### Table of surface energy and mean nearest-neighbour distance: films that contain tantalum

Listed here are the surface energy and mean nearest-neighbour distance of 9 films that contain tantalum, as obtained from PET-MAD-S 1.6 calculations run in UPET 0.3.1.

| crystal | crystal structure | film | surface energy (J/m²) | mean nearest-neighbour distance (Å) |
|---|---|---|---|---|
| TaVO5(100) | Pmn2_1 | 5.6 Å | 0.601 | 1.757 |
| TaSi2(0001) | P6_422 | 10.9 Å | 2.252 | 2.556 |
| TiTa(100) | Cmmm | 8.1 Å | 2.274 | 2.760 |
| TaNb(010) | Cmmm | 9.3 Å | 2.327 | 2.769 |
| TaNbC2(11-20) | P-6m2 | 5.6 Å | 2.634 | 2.080 |
| TaVC2(11-20) | R-3m | 7.7 Å | 3.563 | 2.059 |
| TaW(100) | Cmmm | 6.4 Å | 3.575 | 2.656 |
| Ta3NbC4(010) | C2/m | 4.7 Å | 3.767 | 2.178 |
| HfTa2C3(10-10) | P-3m1 | 11.0 Å | 4.032 | 2.117 |

For this set of crystals, the surface energy and the mean nearest-neighbour distance appear to vary independently of each other. With a surface energy of 3.563 J/m² for TaVC2(11-20) and 3.575 J/m² for TaW(100), the two are almost equal in surface energy. Their mean nearest-neighbour distance, however, differs clearly: 2.059 Å against 2.656 Å. No crystal in the table exceeds the mean nearest-neighbour distance of TaNb(010), which is 2.769 Å, and none falls below that of TaVO5(100), which is 1.757 Å.